Listed here are 9 crystals that contain nitrogen together with their volume per atom, effective electron mass and Poisson's ratio, each obtained from a PBEsol calculation in VASP.

| crystal | structure | volume per atom (Å³) | electron mass (mₑ) | Poisson's ratio |
|---|---|---|---|---|
| BaSr5H3N3 | P31m | 19.5 | 0.6 | 0.2470 |
| ZrSi3Ge2N8 | C2 | 11.0 | 0.5 | 0.2957 |
| AlGaB2N4 | R3m | 8.4 | 0.4 | 0.2705 |
| Sc4AlGaN6 | C2/m | 10.5 | 0.3 | 0.2320 |
| Si5PbN8 | R-3m | 9.4 | 0.3 | 0.1999 |
| Sc3In2N5 | Immm | 11.8 | 0.3 | 0.2458 |
| Al4PN3 | Pm | 12.5 | 0.2 | 0.2749 |
| Lu2ScInN4 | I-4m2 | 12.6 | 0.2 | 0.2193 |
| Sn3N4 | I-43d | 14.6 | 0.1 | 0.2788 |

The Poisson's ratio ranges from 0.1999 for Si5PbN8 to 0.2957 for ZrSi3Ge2N8. The Poisson's ratio and the volume per atom show no clear relation in this table. Although BaSr5H3N3 and Sc3In2N5 are almost equal in Poisson's ratio (0.2470 and 0.2458), they differ markedly in volume per atom (19.5 Å³ and 11.8 Å³).